**Copper-doped crystals: change in volume per atom, distance to the site's neighbours and density of states near the Fermi level**

The table lists the change in volume per atom, distance to the site's neighbours and density of states near the Fermi level of 14 copper-doped crystals, which we calculate with r2SCAN in the unnamed plane-wave code.

```
crystal    crystal structure                      defect  change in volume (%)  mean distance to neighbours (Å)  DOS within 0.4 eV of the Fermi level (states/eV per atom)
Pt5Rh                 P4/mmm  Cu-doped, cell of 54 atoms                 -0.41                           2.7196                                                      1.419
NiB                     Cmcm  Cu-doped, cell of 24 atoms                  0.94                           2.1958                                                      0.304
NiSi                    Pnma  Cu-doped, cell of 32 atoms                  0.70                           2.4990                                                      0.271
Sn                   diamond  Cu-doped, cell of 32 atoms                 -2.19                           2.5191                                                      0.269
Ti2Si3Ge                  C2  Cu-doped, cell of 36 atoms                 -0.15                           2.6417                                                      0.406
AgAu3             Cu3Au type  Cu-doped, cell of 32 atoms                 -0.91                           2.8597                                                      0.270
MgSc               CsCl type  Cu-doped, cell of 32 atoms                 -1.94                           2.9272                                                      0.978
CaZn2Sb2               P-3m1  Cu-doped, cell of 30 atoms                 -0.96                           2.6693                                                      0.111
ZrNi3               P6_3/mmc  Cu-doped, cell of 24 atoms                  0.57                           2.6347                                                      0.349
VIr3                  I4/mmm  Cu-doped, cell of 32 atoms                 -0.37                           2.7002                                                      0.719
MoP                  WC type  Cu-doped, cell of 36 atoms                  0.16                           2.4744                                                      0.366
In3Au4Sn3               P3m1  Cu-doped, cell of 30 atoms                 -1.31                           2.7451                                                      0.342
GaNi               CsCl type  Cu-doped, cell of 32 atoms                  0.57                           2.5307                                                      0.410
In2Ag9Sn                P2/m  Cu-doped, cell of 24 atoms                 -1.33                           2.9190                                                      0.288
```

A larger change in volume per atom tends to go with a smaller distance to the site's neighbours in this set. An exception is Cu-doped Pt5Rh, whose change in volume per atom of -0.41 % is larger than that of Cu-doped Sn (-2.19 %), while its distance to the site's neighbours, 2.7196 Å, is larger than that of Cu-doped Sn, 2.5191 Å. The table places Cu-doped MgSc at the top in distance to the site's neighbours, with 2.9272 Å, and Cu-doped NiB at the bottom, with 2.1958 Å. The mean distance to the site's neighbours reaches 2.4651 Å among the 4 crystals that contain nickel and 2.7175 Å among the rest.